### Computed defect formation energy and outward shift of the neighbours across point defects in crystals that contain nitrogen

For 12 point defects in crystals that contain nitrogen, the table gives the defect formation energy and outward shift of the neighbours. These are calculated values, obtained with PET-OMat-S in UPET.

| crystal | crystal structure | defect | defect formation energy (eV) | mean outward shift of neighbours (Å) |
|---|---|---|---|---|
| YSc2N3 | P4/mmm | Y vacancy, cell of 47 atoms | 8.54 | 0.09 |
| Ta2CN | P3m1 | C vacancy, cell of 35 atoms | 0.38 | −0.22 |
| Sc2InN3 | C2/m | N vacancy (site 2 of 4), cell of 23 atoms | 2.18 | −0.01 |
| MgSiN2 | Pna2_1 | N vacancy (site 1 of 2), cell of 31 atoms | 4.52 | 0.05 |
| TiTaCN | R3m | N-on-C antisite, cell of 28 atoms | −1.08 | 0.04 |
| Nb3CN2 | P-6m2 | C-on-N antisite, cell of 24 atoms | 1.92 | 0.00 |
| Al2InN3 | P3m1 | N vacancy (site 3 of 6), cell of 47 atoms | 0.69 | 0.02 |
| GaInN2 | P3m1 | N vacancy (next to 1 Ga and 3 In), +1.5% biaxial strain in the (0001) plane, cell of 31 atoms | 1.10 | −0.05 |
| SrZrN2 | R-3m | Zr-on-Sr antisite, cell of 52 atoms | −1.63 | −0.30 |
| ZnSiN2 | P3m1 | Zn vacancy, cell of 35 atoms | 3.35 | 0.06 |
| Y2Sc2InN5 | C2/m | Y vacancy, cell of 29 atoms | 8.31 | 0.15 |
| ScAlN2 | C2/m | Sc vacancy, +1% biaxial strain in the (11-20) plane, cell of 35 atoms | 8.26 | 0.10 |

There is a general tendency for a larger outward shift of the neighbours to go with a higher defect formation energy. Do not expect it to hold for every pair. The N-on-C antisite in TiTaCN runs against this trend. Its outward shift of the neighbours is larger than that of the N vacancy in Sc2InN3 (0.04 Å against −0.01 Å), yet its defect formation energy is lower (−1.08 eV against 2.18 eV). The defect formation energy spans a range from −1.63 eV for the Zr-on-Sr antisite in SrZrN2 up to 8.54 eV for the Y vacancy in YSc2N3, which mark the lowest and highest values in the set. For the 4 entries that contain scandium, the defect formation energy averages 6.82 eV. For all other entries the average is 1.16 eV. Defect energies are given for neutral defects, with atoms exchanged with the pure elements.